Summary of distance to the site's neighbours and density of states near the Fermi level for point defects in crystals that contain iridium

Calculations with PBEsol in VASP 6.6.1 were carried out for 9 point defects in crystals that contain iridium, and the resulting distance to the site's neighbours and density of states near the Fermi level are collected below.

```
crystal      crystal structure                      defect  mean distance to neighbours (Å)  DOS within 0.4 eV of the Fermi level (states/eV per atom)
IrO2                      Pa-3  Fe-doped, cell of 24 atoms                           1.9266                                                       0.59
Ir3RuO8                   Cmmm                     12.5% F                           2.0833                                                       0.47
Ni3IrSi2Ge2                 Pm                      25% As                           2.4612                                                       0.34
LaIrGe3                   I4mm                    16.7% Ga                           2.5832                                                       0.32
Ir3Ru7                    P3m1                    14.3% Mn                           2.5991                                                       0.89
Al2CuIr                 P4/mmm                    6.25% Zn                           2.6036                                                       0.27
LaIrSi3                   I4mm                     3.7% Al                           2.6089                                                       0.32
PtIr3                     Pmmn                    12.5% Au                           2.7583                                                       1.09
ScIr2              cubic Laves  Ti-doped, cell of 24 atoms                           3.0383                                                       0.83
```

Values of the density of states near the Fermi level range from 0.27 states/eV per atom for Al2CuIr with 6.25% Zn to 1.09 states/eV per atom for PtIr3 with 12.5% Au. Within this set, the distance to the site's neighbours cannot be inferred from the density of states near the Fermi level, as no clear relation between them is seen.